We report the effective hole mass, effective electron mass and band gap of 9 crystals that contain bromine, calculated at the PBEsol level with VASP. Before the calculations, the structures were relaxed using PBE. The mean atomic mass is set by the formula, not by the calculations.

```
crystal       structure  hole mass (mₑ)  electron mass (mₑ)  band gap (eV)  mean atomic mass (u)
Cs2Au2IBr5         Fmm2             0.2               0.223           0.67                 118.6
In3I2Br           P-6m2             0.2               0.196           0.98                 113.0
Ag3I2Br           P-6m2             0.7               0.140           0.48                 109.6
Cs2Au2Br5F         Fmm2             0.4               0.398           1.03                 107.8
Cs2Pb2Br3Cl3      P-4m2             0.2               0.246           1.85                 102.6
Cs2Ge2Br3Cl3      P-4m2             0.1               0.156           0.80                  75.7
InCd2SbS4Br2         Cm             0.8               0.344           1.24                  74.9
Li4AgBr5         I4/mmm             0.5               0.377           1.49                  53.5
Ca3Br4F2         I4/mmm             2.0               0.555           4.07                  53.1
```

Crystals with a larger effective electron mass tend to have a larger band gap as well. Cs2Au2Br5F and Cs2Pb2Br3Cl3 go against this trend: Cs2Au2Br5F has the larger effective electron mass of the two (0.398 mₑ against 0.246 mₑ), yet its band gap is smaller (1.03 eV against 1.85 eV).

For the 3 crystals that contain iodine, the effective electron mass averages 0.186 mₑ. The other crystals average 0.346 mₑ. The effective electron mass ranges from 0.140 mₑ for Ag3I2Br to 0.555 mₑ for Ca3Br4F2.